Computed density and volume per atom across crystals of space group R-3m that contain nitrogen

The table lists the density and volume per atom of 17 crystals of space group R-3m that contain nitrogen, calculated with PBE in the unnamed plane-wave code. The column for mean atomic mass is derived from the formula, not from the calculations.

| crystal | mean atomic mass (u) | density (g/cm³) | volume per atom (Å³) |
|---|---|---|---|
| GaIn2N | 78 | 4.3 | 30.53 |
| Ca2ZrN2 | 40 | 2.4 | 27.10 |
| ZnSn2N2 | 66 | 5.7 | 19.33 |
| MgSn2N2 | 58 | 5.3 | 18.12 |
| Mg5SiN2 | 22 | 2.0 | 18.05 |
| Mg3Sn2N2 | 48 | 4.6 | 17.43 |
| Ta2SbN | 124 | 13.0 | 15.86 |
| Li3ZrN2 | 23 | 2.6 | 14.66 |
| ScAl2N3 | 23 | 2.7 | 14.44 |
| ScPtC2N2 | 49 | 6.0 | 13.55 |
| Hf4N2O | 108 | 13.3 | 13.55 |
| HfN | 96 | 13.9 | 11.53 |
| ScAlN2 | 25 | 3.8 | 10.93 |
| Al3In2N5 | 38 | 6.2 | 10.25 |
| Al3N4 | 20 | 3.5 | 9.30 |
| B4N | 11 | 2.4 | 8.05 |
| B2N | 12 | 2.8 | 7.00 |

There is a tendency for the density to be higher where the mean atomic mass is higher. GaIn2N and Al3In2N5 run against this tendency. GaIn2N has the higher mean atomic mass of the two (78 u against 38 u), yet its density is lower (4.3 g/cm³ against 6.2 g/cm³). The atoms of GaIn2N are heavier, yet GaIn2N is the less dense of the two. They take up more room, with a volume per atom of 30.53 Å³ against 10.25 Å³ for Al3In2N5. Since density is the mean atomic mass divided by the volume per atom, this accounts for the difference. The same kind of deviation occurs for Ca2ZrN2 and Al3N4. Ca2ZrN2 shows the higher mean atomic mass of the two, 40 u compared with 20 u. Its density is still lower than that of Al3N4, 2.4 g/cm³ compared with 3.5 g/cm³. Although Ca2ZrN2 has heavier atoms than Al3N4, its density is lower. The reason is the volume per atom, which is 27.10 Å³ for Ca2ZrN2 and 9.30 Å³ for Al3N4. Density is mean atomic mass over this volume, so the larger volume outweighs the heavier atoms.